We calculate the density, volume per atom and density of states near the Fermi level of 15 crystals of two elements with LDA, using GPAW 26.7.0, and collect the results below. Unlike the other columns, the mean atomic mass follows from the formula rather than from the calculations.

```
crystal    structure  mean atomic mass (u)  density (g/cm³)  volume per atom (Å³)  DOS within 0.2 eV of the Fermi level (states/eV per atom)
TiCo       CsCl type                  53.4            7.242                 12.24                                                        1.3
CoPd            Pmma                  82.7           11.120                 12.35                                                        1.1
Al5Co2          C2/m                  36.1            4.551                 13.17                                                        0.4
TaC      zinc blende                  96.5           11.924                 13.44                                                        0.4
Cu3Sb          Fm-3m                  78.1            9.302                 13.94                                                        0.3
AlPt       CsCl type                 111.0           13.108                 14.07                                                        0.3
Si3C           P-4m2                  24.1            2.787                 14.34                                                        0.1
Al7Ru           Cmmm                  36.2            4.090                 14.71                                                        0.5
TaPd2           Immm                 131.3           14.625                 14.90                                                        0.6
Mo3Te          Fm-3m                 103.9           10.824                 15.93                                                        1.4
GaAg       CsCl type                  88.8            9.097                 16.21                                                        0.4
LuRh2    cubic Laves                 126.9           12.929                 16.30                                                        0.6
TiTa            Cmmm                 114.4           11.518                 16.49                                                        1.7
Mg4Sc           I4/m                  28.4            2.177                 21.69                                                        0.8
InAu          P6/mmm                 155.9           11.863                 21.82                                                        0.3
```

At 1.7 states/eV per atom, the density of states near the Fermi level of TiTa is the highest in the set. Si3C has the lowest, 0.1 states/eV per atom. We see no clear trend linking the density of states near the Fermi level to the mean atomic mass in these data.